For 14 crystals of space group Imm2 that contain phosphorus, the densities were calculated at the PET-MAD-S 1.6+D3(BJ) level using UPET. The results are collected in the following table. The mean atomic mass column is derived from the formula of each crystal, not calculated.

| crystal | mean atomic mass (u) | density (g/cm³) |
|---|---|---|
| Al4GaP5 | 33.3 | 2.7 |
| Al3SbP2 | 44.1 | 3.2 |
| Al2GaAs2P | 50.8 | 3.9 |
| Al5SbAs3P | 51.2 | 3.7 |
| Al3SbAsP | 51.4 | 3.6 |
| Ga3AsP2 | 57.7 | 4.6 |
| GaIn2AsP2 | 72.7 | 5.0 |
| In3AsPN | 77.4 | 5.8 |
| Ta2Nb4AsP5 | 80.3 | 8.4 |
| Ga2In3As4P | 81.5 | 5.4 |
| In5As3P2 | 86.1 | 5.3 |
| In3SbP2 | 88.0 | 5.2 |
| In3SbAsP | 95.4 | 5.4 |
| In3Sb2P | 103.2 | 5.5 |

The density is highest for Ta2Nb4AsP5 and lowest for Al4GaP5, at 8.4 g/cm³ and 2.7 g/cm³ respectively. The mean atomic mass and the density tend to rise together: where the mean atomic mass is higher, the density is usually higher too. Compare In3SbP2 and In3AsPN: the mean atomic mass is 88.0 u for In3SbP2 and 77.4 u for In3AsPN, so In3SbP2 has the higher mean atomic mass. Its density, however, is lower: 5.2 g/cm³ against 5.8 g/cm³. In3SbP2 is less dense than In3AsPN even though its atoms are heavier. The reason is the volume per atom, 28.0 Å³ for In3SbP2 and 22.3 Å³ for In3AsPN. Since density is mass over volume per atom, the larger volume decides the comparison. Ta2Nb4AsP5 and Ga2In3As4P have nearly the same mean atomic mass, 80.3 u and 81.5 u, but clearly different densities: 8.4 g/cm³ and 5.4 g/cm³. The 5 crystals that contain aluminium have a mean density of 3.4 g/cm³. The others have a mean of 5.6 g/cm³.

Calculations of this type do not establish that all of these crystals can be made, and some have never been more than a model.